## Computed Drude plasma energy, elastic constant C33 and bulk modulus across crystals of space group R-3m

For 8 crystals of space group R-3m, the Drude plasma energy, elastic constant C33 and bulk modulus were calculated in the unnamed code at the PBEsol level and are listed below.

```
crystal,Drude plasma energy (eV),C33 (GPa),bulk modulus (GPa)
VMoC2,6.78,555,342.86
TaAlC2,4.96,468,261.14
VAlC2,4.69,460,259.34
Nb2Mo3,7.45,332,240.28
V3Mo2,5.84,289,230.42
TiTaGe2,4.21,171,140.29
ZrMoSi2,3.84,169,150.39
TiTaSi2,4.44,168,143.89
```

By and large, Drude plasma energy increases along with elastic constant C33 across these crystals. Compare TaAlC2 with Nb2Mo3. The elastic constant C33 of TaAlC2 is higher (468 GPa against 332 GPa), yet its Drude plasma energy (4.96 eV) is lower than that of Nb2Mo3 (7.45 eV). Comparing VAlC2 with V3Mo2 gives another exception. The elastic constant C33 is higher for VAlC2 (460 GPa, compared with 289 GPa for V3Mo2), yet the Drude plasma energy of VAlC2 is lower (4.69 eV, compared with 5.84 eV for V3Mo2). Averaged over the 4 crystals that contain molybdenum, the Drude plasma energy is 5.98 eV, against 4.58 eV for the rest. The highest Drude plasma energy in the table belongs to Nb2Mo3 (7.45 eV), the lowest to ZrMoSi2 (3.84 eV).